Computed density and mean nearest-neighbour distance for crystals that contain nickel

Using VASP 6.6.1 and PBEsol, we obtained the density and mean nearest-neighbour distance of 12 crystals that contain nickel, listed in the table that follows. The mean atomic mass needs no calculation beyond the formula of each crystal.

| crystal | structure | density (g/cm³) | mean nearest-neighbour distance (Å) | mean atomic mass (u) |
|---|---|---|---|---|
| Zr6In2Ni | P-62m | 7.391 | 2.8186 | 93 |
| Co2NiRh3 | R32 | 10.950 | 2.5552 | 81 |
| FeNi2Sn3 | Cmmm | 8.771 | 2.5624 | 88 |
| Ni3P | Cu3Au type | 8.371 | 2.4397 | 52 |
| ErNi4Ag | F-43m | 10.520 | 2.5562 | 85 |
| Co2Ni2As3P | Pmm2 | 7.764 | 2.3268 | 61 |
| Li3Ni3AgO8 | R-3m | 5.148 | 1.9520 | 29 |
| LiCoNiGe | F-43m | 7.623 | 2.4064 | 49 |
| NiRe3 | P6_3/mmc | 19.074 | 2.6574 | 154 |
| In4Ni3Ag | P4/mmm | 9.651 | 2.7226 | 93 |
| HfTiNi6 | P-6m2 | 10.137 | 2.4787 | 72 |
| EuNiAgP2 | I-4m2 | 7.834 | 2.4883 | 76 |

At the top end of the mean nearest-neighbour distance values sits Zr6In2Ni with 2.8186 Å. At the bottom end is Li3Ni3AgO8 with 1.9520 Å. Crystals with a larger mean nearest-neighbour distance tend to have a higher mean atomic mass as well, though not necessarily without exceptions. One exception is given by Zr6In2Ni and NiRe3: the mean nearest-neighbour distance is larger for Zr6In2Ni (2.8186 Å) than for NiRe3 (2.6574 Å), while the mean atomic mass is lower for Zr6In2Ni (93 u) than for NiRe3 (154 u).